Below are calculated values of band gaps for 6 crystals of space group C2 that contain arsenic. The calculations used PBE in Quantum ESPRESSO. The crystal structures had been relaxed with PBEsol before these calculations. Mean atomic masses are taken from the formulas.

\begin{tabular}{lrr}
\hline
crystal & band gap (eV) & mean atomic mass (u) \\
\hline
LuSbAs & 0.00 & 123.88 \\
VInAs & 0.00 & 80.23 \\
VZnAs & 0.00 & 63.75 \\
AuAsP2Se7 & 0.46 & 80.60 \\
AuAsP2S7 & 0.92 & 50.75 \\
AuAsP2O7 & 2.06 & 40.53 \\
\hline
\end{tabular}

Along AuAsP2O7 2.06 eV, AuAsP2S7 0.92 eV, AuAsP2Se7 0.46 eV, only one element changes, each time to the next one down its group. The band gap drops with each step. Where the band gap is larger, the mean atomic mass is mostly lower. AuAsP2Se7 and VZnAs do not fit the tendency. The band gap is 0.46 eV for AuAsP2Se7 and 0.00 eV for VZnAs. The mean atomic mass is 80.60 u for AuAsP2Se7 and 63.75 u for VZnAs, so the mean atomic mass of AuAsP2Se7 is higher. Split the table into the 3 crystals that contain phosphorus and the rest. The mean band gap is 1.15 eV for the first group and 0.00 eV for the second.